### Density of states near the Fermi level, substitution energy and change in volume per atom of cadmium-doped crystals

Listed are 8 cadmium-doped crystals with their density of states near the Fermi level, substitution energy and change in volume per atom, all computed at the PBEsol level in GPAW.

\begin{tabular}{lrrrrr}
\hline
crystal & crystal structure & defect & DOS within 0.4 eV of the Fermi level (states/eV per atom) & substitution energy (eV) & change in volume (\%) \\
\hline
MgGa3 & P6\_3/mmc & Cd-doped, cell of 24 atoms & 0.40 & 0.6 & 1.01 \\
ReSi & P2\_13 & Cd-doped, cell of 32 atoms & 0.58 & 2.4 & 1.19 \\
TaNbGa6 & P4/mmm & Cd-doped, cell of 32 atoms & 0.20 & 0.9 & 1.09 \\
Li11Mg & P-6m2 & Cd-doped, cell of 48 atoms & 0.44 & -0.6 & -1.33 \\
Li5Tl2 & R-3m & Cd-doped, cell of 28 atoms & 0.35 & 0.3 & -0.36 \\
Al2In & CdI2 type & Cd-doped, cell of 27 atoms & 0.41 & 0.0 & 1.14 \\
AlB2 & P6/mmm & Cd-doped, cell of 24 atoms & 0.14 & 2.3 & 3.84 \\
MgAlB4 & Immm & Cd-doped, cell of 24 atoms & 0.17 & 2.2 & 3.85 \\
\hline
\end{tabular}

The substitution energy is highest for Cd-doped ReSi and lowest for Cd-doped Li11Mg, at 2.4 eV and -0.6 eV. A higher substitution energy tends to go with a larger change in volume per atom. The tendency fails for Cd-doped MgGa3 compared with Cd-doped Al2In: substitution energy 0.6 eV against 0.0 eV, yet change in volume per atom 1.01 % against 1.14 %, so its change in volume per atom is smaller despite its higher substitution energy. The same reversal holds for Cd-doped ReSi relative to Cd-doped MgAlB4: a higher substitution energy (2.4 eV against 2.2 eV) together with a smaller change in volume per atom (1.19 % against 3.85 %). Each defect is neutral, and its energy is for exchange of atoms with the pure elements.